# Data set on crystals that contain zinc, with shear modulus, elastic constant C11 and mean nearest-neighbour distance

For 7 crystals that contain zinc, shear modulus, elastic constant C11 and mean nearest-neighbour distance were calculated with PBE in VASP and are given in the table.

```
crystal       structure  shear modulus (GPa)  C11 (GPa)  mean nearest-neighbour distance (Å)
Li3Zn             Fm-3m                  8.9      26.55                                 2.77
ZnCdTe2            P3m1                 16.2      59.21                                 2.73
ZnCd2Se3           P3m1                 17.3      73.17                                 2.58
Zn4CdSeS4           R3m                 26.4      97.62                                 2.40
ZnAlInS4            R3m                 27.3     109.48                                 2.41
MgZnCd2O4          P3m1                 28.2     132.69                                 2.05
LiZnN      half-Heusler                 83.7     268.47                                 2.13
```

In mean nearest-neighbour distance, the table spanned 2.05 Å (MgZnCd2O4) to 2.77 Å (Li3Zn). Where the shear modulus was higher, the mean nearest-neighbour distance was mostly smaller. Against this tendency, ZnAlInS4 had a higher shear modulus than Zn4CdSeS4 (27.3 GPa and 26.4 GPa) but a larger mean nearest-neighbour distance (2.41 Å and 2.40 Å). It remains open from these calculations whether all the crystals can be made. Several are only hypothetical.